**Volume per atom, effective hole mass and formation energy of crystals that contain indium from calculation**

We calculated the volume per atom, effective hole mass and formation energy of 14 crystals that contain indium with PBE in VASP, and the table collects the results.

```
crystal	volume per atom (Å³)	hole mass (mₑ)	formation energy (eV/atom)
Cs2InCuBr6 (I4/mmm)	35.047	1.0	-1.2108
In3BrCl2 (P-6m2)	34.718	0.3	-0.7805
GaIn2AsP2 (Imm2)	25.500	0.1	-0.2648
Al2In4AsP5 (Pm)	24.841	0.4	-0.3425
Ga2InP3 (R3)	22.633	0.2	-0.3279
LiIn2CuS4 (I-4)	22.505	0.5	-0.7144
Li5In3O4 (Pm)	15.512	0.7	-1.2494
LaInO3 (Pnma)	14.473	1.1	-2.5235
Sc5Ga2InN8 (P1)	13.503	0.5	-1.1144
InAlN2 (Pna2_1)	13.054	0.5	-0.6434
ScInO3 (R-3c)	12.740	0.8	-2.4194
YScAlInN4 (Pm)	12.518	2.3	-0.9931
GaInO3 (R-3c)	11.243	1.3	-1.5817
Sc2AlGa3In2O12 (R3)	11.045	5.1	-2.2875
```

The formation energy and the effective hole mass tend to move in opposite directions: a higher formation energy usually means a smaller effective hole mass. YScAlInN4 and ScInO3 go against this tendency: YScAlInN4 has the higher formation energy (−0.9931 eV/atom against −2.4194 eV/atom), yet its effective hole mass, 2.3 mₑ, is larger than that of ScInO3, 0.8 mₑ. A mean effective hole mass of 2.2 mₑ holds for the 4 crystals that contain scandium, against 0.6 mₑ for the rest.